The band gaps of 11 crystals that contain zinc were calculated with HSE06 in the unnamed code and are gathered in the table that follows. The crystal structures used here had been relaxed beforehand with r2SCAN. The column of mean atomic masses is derived from the formulas and is independent of the calculations.

```
crystal     structure  mean atomic mass (u)  band gap (eV)
Zn2CdCu        P4/mmm                  76.7            0.0
LaMg2Zn2       I4/mmm                  63.7            0.0
Zr2TiZn        P4/mmm                  73.9            0.0
Sr3ZnO          Pm-3m                  68.8            0.0
Zn4TeSe3        Pm-3m                  78.3            0.0
Zn2Ge2Sb3P         C2                  84.0            0.8
Cu2ZnSnS4       I-42m                  54.9            1.2
ZnTe              R3m                  96.5            2.3
Mg3ZnTe4        P-43m                  81.1            2.8
ZnGeN2         Pna2_1                  41.5            3.3
ZnSnO3            R-3                  46.4            3.4
```

Across these crystals, knowing the mean atomic mass says little about the band gap.